Below are the change in volume per atom, density of states near the Fermi level and distance to the site's neighbours of 10 nitrogen-doped crystals, obtained from PBE+D3(BJ) calculations in VASP.

```
crystal	crystal structure	defect	change in volume (%)	DOS within 0.4 eV of the Fermi level (states/eV per atom)	mean distance to neighbours (Å)
Pb2Se2C	I-4m2	N-doped, cell of 25 atoms	-0.1	0.33	2.365
SnO	P4/nmm	N-doped, cell of 32 atoms	-1.0	0.09	2.176
PtSnSe4	P-3m1	N-doped, cell of 24 atoms	-2.7	0.25	2.166
NbSnSe2S2	P3m1	N-doped, cell of 24 atoms	0.0	0.33	2.025
TaW2MoS8	P-6m2	N-doped, cell of 36 atoms	-0.4	0.19	2.023
TaS2	R-3m	N-doped, cell of 24 atoms	-0.4	0.40	2.020
NbS2	CdI2 type	N-doped, +1% biaxial strain in the (0001) plane, cell of 27 atoms	0.1	0.49	2.016
NbW2MoSe8	P3m1	N-doped, cell of 36 atoms	-0.9	0.27	2.012
HfTiSe2S2	Pm	N-doped, cell of 24 atoms	-1.8	0.18	1.993
LiO8	C2/m	N-doped, cell of 36 atoms	1.5	0.28	1.154
```

Among these crystals, the change in volume per atom is largest for N-doped LiO8 (1.5 %) and smallest for N-doped PtSnSe4 (-2.7 %). Ordered by change in volume per atom, the crystals fall roughly into the same order of density of states near the Fermi level.

Compared with N-doped TaS2, N-doped LiO8 has a larger change in volume per atom (1.5 % against -0.4 %) but a lower density of states near the Fermi level (0.28 states/eV per atom against 0.40 states/eV per atom), contrary to the trend. Another counterexample concerns N-doped SnO and N-doped PtSnSe4. Although N-doped SnO has the larger change in volume per atom of the two (-1.0 % versus -2.7 %), its density of states near the Fermi level is lower (0.09 states/eV per atom versus 0.25 states/eV per atom). The 5 crystals that contain selenium have a mean change in volume per atom of -1.1 %, the others one of 0.0 %.